We calculated the mean nearest-neighbour distance, density and formation energy of 14 crystals of space group Cmmm with PBE in CP2K and list the results below. The mean atomic mass is not a calculated result but follows directly from the chemical formula.

```
crystal,mean nearest-neighbour distance (Å),density (g/cm³),formation energy (eV/atom),mean atomic mass (u)
MgAu3,2.90,14.48,-0.4094,154
SnPb3S4,2.97,6.76,-0.5181,109
GeSnSe4,2.64,5.21,0.0019,85
ZnHgO2,2.07,7.72,-0.7714,74
HfSnS4,2.53,5.02,-0.8278,71
W2SeS6O3,2.12,4.27,-0.3406,57
ZrSnS4,2.54,3.91,-0.8321,56
IrRu3O8,1.96,8.02,-0.9799,52
TiSnS4,2.45,3.69,-0.6726,49
CuBiH4,1.78,6.55,0.5051,46
Ba2SrTi3O9,2.16,5.58,-3.1058,43
Nb3O8,1.96,4.93,-2.3946,37
InPO4,1.80,5.55,-1.3976,35
MoS2O9,1.70,3.56,-0.6107,25
```

At the top of the mean nearest-neighbour distance scale stands SnPb3S4 with 2.97 Å, at the bottom MoS2O9 with 1.70 Å. Crystals with a larger mean nearest-neighbour distance tend to have a higher mean atomic mass as well. The trend does not hold for ZrSnS4 relative to ZnHgO2. The mean nearest-neighbour distance is larger for ZrSnS4 (2.54 Å) than for ZnHgO2 (2.07 Å), while the mean atomic mass is lower for ZrSnS4 (56 u) than for ZnHgO2 (74 u). Comparing Ba2SrTi3O9 with IrRu3O8 gives a further deviation, since Ba2SrTi3O9 combines the larger mean nearest-neighbour distance (2.16 Å, against 1.96 Å for IrRu3O8) with the lower mean atomic mass (43 u, against 52 u).